# A look at transverse speed of sound and shear modulus in crystals of space group I4/m

For 15 crystals of space group I4/m, the transverse speed of sound and shear modulus listed here come from calculations with PET-OMat-S, carried out in UPET.

```
crystal    transverse speed of sound (km/s)  shear modulus (GPa)
B2Te5                                  1.76                 16.9
CoAu4                                  1.06                 18.9
Li4InH4                                3.05                 23.7
NbAg4                                  1.67                 27.2
ThIn4C4                                2.23                 40.7
CoNi4Si10                              3.07                 45.5
CoCu4                                  2.52                 56.7
Fe4Ni                                  2.79                 62.9
VPt4                                   2.12                 82.6
CrNi4                                  3.43                104.1
Nb5CN4                                 3.85                117.4
V5CN4                                  4.87                143.9
HfV4N5                                 4.29                144.8
Sc4AlN5                                5.92                146.5
Ta4NbC4                                3.53                161.5
```

Broadly speaking, a higher shear modulus goes hand in hand with a higher transverse speed of sound in this table. Not every crystal follows suit. Although VPt4 exceeds Li4InH4 in shear modulus, with 82.6 GPa against 23.7 GPa, its transverse speed of sound of 2.12 km/s is lower than that of Li4InH4, which is 3.05 km/s.

At one end of the range stands Ta4NbC4, whose shear modulus of 161.5 GPa is the highest here. At the other end is B2Te5, with 16.9 GPa. A mean shear modulus of 138.2 GPa for the 4 crystals that contain nitrogen stands against 58.2 GPa for all the others.